This table gives the density and volume per atom of 11 crystals of three elements as calculated with PBE in the unnamed code.

| crystal | density (g/cm³) | volume per atom (Å³) |
|---|---|---|
| Sc4Ti3O12 (R-3) | 4.13 | 10.894 |
| TiWO4 (Pmn2_1) | 7.41 | 11.045 |
| TiSnO4 (Cmmm) | 5.49 | 11.616 |
| ZnGeN2 (P2_1/c) | 5.57 | 12.368 |
| SrHfO3 (R3m) | 7.28 | 14.333 |
| Sr4Hf3O10 (I4/mmm) | 6.89 | 14.819 |
| Al4As3P (Amm2) | 3.31 | 22.808 |
| CaSiGe (R3m) | 3.32 | 23.441 |
| Ga2InAs3 (Imm2) | 5.19 | 25.565 |
| Pb4Se3S (Pm-3m) | 7.75 | 29.401 |
| Sn2Te6C (C222) | 4.17 | 44.871 |

The density spans from 3.31 g/cm³ for Al4As3P to 7.75 g/cm³ for Pb4Se3S. Between the density and the volume per atom, no consistent trend can be seen here.

In these units the relation is simple. The density in g/cm³ equals 1.6605 times the mean atomic mass in u divided by the volume per atom in Å³. Sc4Ti3O12 and Sn2Te6C sit almost level in density (4.13 g/cm³ and 4.17 g/cm³), while their volume per atom values, 10.894 Å³ and 44.871 Å³, are well apart. With PBE, the volumes usually come out a little too large. The densities are correspondingly a little too low.